The work function and surface energy given here for 15 films with (001) faces that contain tantalum are calculated values (r2SCAN, VASP 6.6.1).

<table>
<tr><th>crystal</th><th>crystal structure</th><th>film</th><th>work function (eV)</th><th>surface energy (J/m²)</th></tr>
<tr><td>TaNb2Al9(001)</td><td>Immm</td><td>11.5 Å</td><td>4.4</td><td>2.1</td></tr>
<tr><td>Ta8Au(001)</td><td>I4/mmm</td><td>3.4 Å</td><td>3.9</td><td>2.8</td></tr>
<tr><td>HfTa2Ge6(001)</td><td>C222</td><td>20.5 Å</td><td>4.3</td><td>2.0</td></tr>
<tr><td>HfTa2Si6(001)</td><td>C222</td><td>19.9 Å</td><td>4.1</td><td>2.5</td></tr>
<tr><td>Ta4NbC4(001)</td><td>I4/m</td><td>8.9 Å</td><td>3.7</td><td>1.9</td></tr>
<tr><td>Ta2NbC3(001)</td><td>Cmcm</td><td>8.9 Å</td><td>3.5</td><td>1.6</td></tr>
<tr><td>TiTa2C3(001)</td><td>Immm</td><td>4.7 Å</td><td>4.1</td><td>4.1</td></tr>
<tr><td>TaNi3(001)</td><td>Pmmn</td><td>4.5 Å</td><td>4.4</td><td>2.8</td></tr>
<tr><td>Hf2Ta3(001)</td><td>C2/m</td><td>11.6 Å</td><td>3.4</td><td>2.3</td></tr>
<tr><td>TiTa2Si3Ge3(001)</td><td>C2</td><td>13.3 Å</td><td>4.3</td><td>2.3</td></tr>
<tr><td>Hf2TaC3(001)</td><td>Immm</td><td>14.5 Å</td><td>3.2</td><td>3.6</td></tr>
<tr><td>Ta2NbSi6(001)</td><td>C222</td><td>6.6 Å</td><td>4.2</td><td>2.5</td></tr>
<tr><td>ZrTa2C3(001)</td><td>I4/mmm</td><td>20.3 Å</td><td>3.6</td><td>1.7</td></tr>
<tr><td>Ta2Mo5(001)</td><td>I4/mmm</td><td>11.1 Å</td><td>3.9</td><td>4.0</td></tr>
<tr><td>HfTa2C3(001)</td><td>I4/mmm</td><td>13.5 Å</td><td>3.6</td><td>1.7</td></tr>
</table>

The data give no indication of a systematic dependence of the work function on the surface energy. Among the listed crystals, the surface energy is highest for TiTa2C3(001) (4.1 J/m²) and lowest for Ta2NbC3(001) (1.6 J/m²).